# A table of minimum direct gap and electron affinity for films with (001) faces

We calculated the minimum direct gap and electron affinity for 8 films with (001) faces, using PW91 in VASP, and collected the results in the table that follows. Before any of this, the structures had been relaxed with a different method, PBE.

```
crystal	crystal structure	film	minimum direct gap (eV)	electron affinity (eV)
GeO2(001)	P4_12_12	5.5 Å	1.96	6.2
SiO2(001)	P4_12_12	5.3 Å	3.27	4.8
TiO2(001)	rutile	4.5 Å	1.38	4.2
Al2O3(001)	C2/m	22.0 Å	2.82	3.8
ZrO2(001)	I4_1/amd	10.8 Å	3.27	2.8
HfO2(001)	I4_1/amd	10.6 Å	3.63	2.4
LuScO3(001)	C2/m	5.9 Å	3.74	2.3
Na3HF2(001)	C2/m	12.7 Å	3.86	0.8
```

If you run down the column, Na3HF2(001) has the largest minimum direct gap at 3.86 eV, and TiO2(001) has the smallest at 1.38 eV. On the whole, the larger the minimum direct gap, the smaller the electron affinity, as a rule rather than without fail. An exception is SiO2(001): its minimum direct gap is larger than that of Al2O3(001) (3.27 eV against 2.82 eV), yet its electron affinity is larger (4.8 eV against 3.8 eV).